Table of maximum atomic spin moment and gap between filled and empty levels for point defects in crystals that contain yttrium

Listed here are 9 point defects in crystals that contain yttrium with their maximum atomic spin moment and gap between filled and empty levels. I obtained every value from PBE calculations run in CP2K. All structures used here had first been relaxed with r2SCAN.

| crystal | crystal structure | defect | max. spin moment of an atom (μB) | gap between filled and empty levels (eV) |
|---|---|---|---|---|
| LuYTa2O8 | C2 | middle pair of N dopants, cell of 24 atoms | 0.0 | 0.00 |
| YSc4Al2N7 | Cm | Sc vacancy (site 4 of 4), cell of 41 atoms | 0.2 | 0.00 |
| YNbO4 | P2/c | Y vacancy, cell of 23 atoms | 0.6 | 0.49 |
| YTaO4 | P2/c | Y-on-Ta antisite, cell of 24 atoms | 0.6 | 0.40 |
| YAlO3 | R32 | Sn-doped, cell of 40 atoms | 0.6 | 0.33 |
| Y2O3 | R-3c | H interstitial, cell of 31 atoms | 0.6 | 1.25 |
| YScAl4N6 | Cm | C-doped, cell of 36 atoms | 0.7 | 0.61 |
| YSc3Al2N6 | Cm | 16.7% C | 0.7 | 0.00 |
| LaYAl2O6 | R32 | Zr-doped, cell of 40 atoms | 0.9 | 0.00 |

The gap between filled and empty levels and the maximum atomic spin moment do not follow each other in any clear way here.